**Computed gap between filled and empty levels, distance to the site's neighbours and change in volume per atom of some point defects in crystals that contain silicon**

Using the unnamed code, the gap between filled and empty levels, distance to the site's neighbours and change in volume per atom of 9 point defects in crystals that contain silicon were calculated with r2SCAN+rVV10. The results are set out in the table below.

| crystal | crystal structure | defect | gap between filled and empty levels (eV) | mean distance to neighbours (Å) | change in volume (%) |
|---|---|---|---|---|---|
| TiSiC2 | R3m | Zr-doped, −1% biaxial strain in the (0001) plane, cell of 64 atoms | 1.45 | 2.126 | 0.477 |
| SiO2 | Ibam | Ge-doped, cell of 54 atoms | 6.16 | 1.718 | 0.571 |
| BaSi2 | Pnma | Mn-doped, cell of 24 atoms | 0.13 | 2.563 | −0.341 |
| BaCuSi2P3 | P2_1/m | Pb-doped, cell of 28 atoms | 0.57 | 2.625 | 3.755 |
| CdAg2SiS4 | Pmn2_1 | Ge-doped, cell of 32 atoms | 1.39 | 2.222 | 0.819 |
| TiFe4Si3 | P4/mmm | P-doped, cell of 32 atoms | 0.00 | 2.340 | −0.191 |
| In2SiGeO7 | Cm | Al-doped, cell of 44 atoms | 0.75 | 1.769 | 0.081 |
| Cd2Si2As3P | C2 | Se-doped, cell of 32 atoms | 0.00 | 2.590 | 1.462 |
| Si2GeSn | Pm | 25% Pb, +1.5% biaxial strain in the (010) plane | 0.00 | 2.646 | 0.349 |

As a rule, though not always, the crystals whose distance to the site's neighbours is larger are those whose gap between filled and empty levels is smaller. An exception is Pb-doped BaCuSi2P3: its distance to the site's neighbours is larger than that of P-doped TiFe4Si3 (2.625 Å against 2.340 Å), yet its gap between filled and empty levels is larger (0.57 eV against 0.00 eV).